Calculations with PBE+D3 in Quantum ESPRESSO 7.5 gave minimum direct gap, density and effective hole mass for 7 crystals of three elements. The results are listed below.

\begin{tabular}{lrrr}
\hline
crystal & minimum direct gap (eV) & density (g/cm³) & hole mass (mₑ) \\
\hline
La2TeS2 (I4/mmm) & 1.219 & 5.2 & 0.360 \\
Al4Sb3P (P-43m) & 0.998 & 3.9 & 0.199 \\
ZnPb3O4 (P4mm) & 1.818 & 8.4 & 1.991 \\
MgCO3 (R-3c) & 5.672 & 2.9 & 3.293 \\
BiPO4 (Cmcm) & 4.076 & 6.2 & 0.756 \\
ZnSnO2 (P4mm) & 1.825 & 5.3 & 1.177 \\
CaCO3 (R-3c) & 5.154 & 2.7 & 2.594 \\
\hline
\end{tabular}

MgCO3 has the largest effective hole mass in the table, 3.293 mₑ. The smallest effective hole mass belongs to Al4Sb3P, with 0.199 mₑ. A larger effective hole mass mostly goes with a larger minimum direct gap. Compare ZnPb3O4 and BiPO4. For ZnPb3O4, the effective hole mass is 1.991 mₑ, for BiPO4 it is 0.756 mₑ. So the effective hole mass of ZnPb3O4 is larger. But the minimum direct gap of ZnPb3O4, 1.818 eV, is smaller than that of BiPO4, 4.076 eV.